**Selenium interstitials in crystals that contain selenium: defect formation energy and density of states near the Fermi level**

This file holds defect formation energy and density of states near the Fermi level for 17 selenium interstitials in crystals that contain selenium. The values come from PBE+D3(BJ) calculations run in VASP 6.6.1.

| crystal | crystal structure | defect | defect formation energy (eV) | DOS within 0.4 eV of the Fermi level (states/eV per atom) |
|---|---|---|---|---|
| NbTeSe | P3m1 | Se interstitial, cell of 37 atoms | 1.21 | 0.6 |
| CuSe | P4/nmm | Se interstitial, cell of 33 atoms | 0.94 | 0.6 |
| TaNb3Se8 | P3m1 | Se interstitial, cell of 37 atoms | 1.46 | 0.6 |
| NbSe2 | P6_3/mmc | Se interstitial, cell of 25 atoms | 3.04 | 0.5 |
| Zr2Te3Se | P3m1 | Se interstitial, cell of 25 atoms | 0.65 | 0.4 |
| TiSe2 | CdI2 type | Se interstitial, cell of 28 atoms | 4.30 | 0.4 |
| TiSeS | P3m1 | Se interstitial, cell of 28 atoms | 2.48 | 0.4 |
| PtSe2 | CdI2 type | Se interstitial, cell of 28 atoms | 3.74 | 0.4 |
| ZrTiSe4 | P2/m | Se interstitial, cell of 25 atoms | 2.23 | 0.4 |
| ZrTeSe | P3m1 | Se interstitial, cell of 28 atoms | 1.66 | 0.4 |
| Pt4Te4Se3S | P3m1 | Se interstitial, cell of 37 atoms | 2.34 | 0.4 |
| ZrHfTe2Se2 | Pm | Se interstitial, cell of 25 atoms | 1.78 | 0.4 |
| ZrSeS | P6_3mc | Se interstitial, cell of 25 atoms | 0.48 | 0.3 |
| Pt2TeSe3 | P-3m1 | Se interstitial, cell of 37 atoms | 2.38 | 0.3 |
| Pt2Sn2Se7S | P3m1 | Se interstitial, cell of 37 atoms | 1.66 | 0.3 |
| Pt5Se8S2 | P-3m1 | Se interstitial, cell of 46 atoms | 2.19 | 0.2 |
| TaWSe3S | P3m1 | Se interstitial, cell of 25 atoms | 2.40 | 0.2 |

The Se interstitial in TiSe2 has the highest defect formation energy in the table, 4.30 eV. The Se interstitial in ZrSeS has the lowest defect formation energy, 0.48 eV. In this table, the density of states near the Fermi level says little about the defect formation energy. For the 3 crystals that contain titanium, the defect formation energy averages 3.00 eV. For the remaining crystals it averages 1.85 eV. Each defect is neutral. The reference for added or removed atoms is the pure element.